**Results for crystals of space group P3m1: density, minimum optical phonon frequency and maximum zone-centre phonon frequency without LO shift**

VASP calculations at the r2SCAN level provide the density, minimum optical phonon frequency and maximum zone-centre phonon frequency without LO shift listed here for 8 crystals of space group P3m1.

```
crystal	density (g/cm³)	min. optical phonon at Γ (cm⁻¹)	max. phonon at Γ, no LO shift (cm⁻¹)
Cd3HgSe4	6.083	21	193
CdHg2Te2S	6.882	15	258
Ge3Sn	5.416	46	272
MgCdTeS	4.232	42	348
Al3Bi2As	5.504	35	348
Al3InN4	4.497	99	836
InB2PN2	4.864	125	978
AlBN2	3.325	318	1023
```

Of all entries, CdHg2Te2S has the highest density, at 6.882 g/cm³, and AlBN2 the lowest, at 3.325 g/cm³. As a rule, a higher density goes with a lower minimum optical phonon frequency in this table, though not in every case. Against the tendency, InB2PN2 has a higher density than MgCdTeS (4.864 g/cm³ against 4.232 g/cm³) and still a minimum optical phonon frequency that is higher, 125 cm⁻¹ against 42 cm⁻¹.